# Table of lattice parameter a and net spin moment per atom for crystals of space group F-43m that contain boron

The lattice parameter a and net spin moment per atom given below were computed for 13 crystals of space group F-43m that contain boron at the PBE level, with VASP 6.6.1 used for all runs.

| crystal | a (Å) | net moment per atom (μB) |
|---|---|---|
| InNi22B6 | 10.489 | 0.01 |
| Ni2Cu3Pd5B2 | 10.563 | 0.04 |
| ScVIr6B | 7.973 | 0.05 |
| Ni5Au3Pd2B2 | 10.679 | 0.21 |
| Fe2Cu3Pd5B2 | 10.636 | 0.43 |
| Li5Co5B2 | 10.043 | 0.44 |
| Mn22WB6 | 10.539 | 0.58 |
| Co5Ni5B2 | 9.847 | 0.68 |
| MnCo21MoB6 | 10.425 | 0.78 |
| VMn12Fe10B6 | 10.479 | 0.81 |
| Fe5Pd5B2 | 10.609 | 1.15 |
| Mn4Fe18MoB6 | 10.530 | 1.17 |
| Fe22WB6 | 10.586 | 1.45 |

- Of all entries, Fe22WB6 has the largest net spin moment per atom, at 1.45 μB, while InNi22B6 has the smallest net spin moment per atom, at 0.01 μB.
- No consistent tendency linking lattice parameter a to net spin moment per atom can be made out from these data.
- The mean net spin moment per atom is 1.00 μB for the 5 crystals that contain iron and 0.35 μB for all others in the table.
- Although the lattice parameter a is nearly equal for InNi22B6 (10.489 Å) and Mn4Fe18MoB6 (10.530 Å), their net spin moment per atom differs clearly: 0.01 μB against 1.17 μB.